In this exercise we look at 6 crystals that contain titanium. For each one, the minimum direct gap, effective electron mass and effective hole mass were calculated with PBEsol+U, using Quantum ESPRESSO 7.5. The atomic positions and cell shapes were taken from a relaxation with PBE.

```
crystal            minimum direct gap (eV)  electron mass (mₑ)  hole mass (mₑ)
ZrTiPb2O6 (Imm2)                      2.86               0.342           0.543
HfTiPb2O6 (Imm2)                      2.85               0.335           0.547
ZrTiPb2O6 (P4mm)                      2.80               1.045           0.562
HfTiPb2O6 (P4mm)                      2.75               0.319           0.547
Ba2SrTi3O9 (P4mm)                     2.63               0.720           1.245
TiSiO4 (Cmmm)                         1.35               0.859           1.791
```

The largest minimum direct gap in the table belongs to ZrTiPb2O6 (Imm2) (2.86 eV). The smallest belongs to TiSiO4 (1.35 eV). As a rule, a larger minimum direct gap tends to come with a smaller effective hole mass in this table, though not in every case. A departure from this is found for ZrTiPb2O6 (P4mm) and HfTiPb2O6 (P4mm). Although the minimum direct gap of ZrTiPb2O6 (P4mm) is larger (2.80 eV versus 2.75 eV), its effective hole mass is larger (0.562 mₑ versus 0.547 mₑ).